## Calculated values of maximum gap near the Fermi level and maximum atomic spin moment for point defects in crystals that contain oxygen

The following table gives the maximum gap near the Fermi level and maximum atomic spin moment for 12 point defects in crystals that contain oxygen. These values come from RPBE calculations carried out in SIESTA. All structures used here were relaxed beforehand with PBE.

```
crystal    crystal structure                                          defect  max. gap near the Fermi level (eV)  max. spin moment of an atom (μB)
NaSbO3                 Fd-3m                    Na vacancy, cell of 39 atoms                                1.33                              0.09
Na6CuAuO4               Cmmm      Na vacancy (site 2 of 4), cell of 47 atoms                                1.66                              0.12
NaO                    P-62m      Na vacancy (site 1 of 2), cell of 35 atoms                                1.89                              0.16
Mg5CdO6                 C2/m      Mg vacancy (site 2 of 3), cell of 35 atoms                                2.91                              0.22
MgZnO2                 P-4m2                    Mg vacancy, cell of 63 atoms                                1.96                              0.35
Mg4SiSnO8               P2/m      Mg vacancy (5-fold site), cell of 27 atoms                                3.01                              0.46
ZrO2                    Ccce  25% N, −3.6% biaxial strain in the (110) plane                                2.00                              0.62
KAs4ClO6              P6/mmm                      Si-doped, cell of 36 atoms                                1.93                              0.64
GeO2                    C2/m                       V-doped, cell of 36 atoms                                1.53                              0.93
Li2TaNbO6                 R3                    Nb vacancy, cell of 39 atoms                                2.01                              0.95
LaFe2BiO6                 R3                      Co-doped, cell of 30 atoms                                0.25                              3.72
BiFeO3                   R3c                    Fe vacancy, cell of 29 atoms                                0.53                              3.79
```

The maximum gap near the Fermi level and the maximum atomic spin moment show no clear relation in this set. The maximum atomic spin moment is largest for the Fe vacancy in BiFeO3 (3.79 μB) and smallest for the Na vacancy in NaSbO3 (0.09 μB).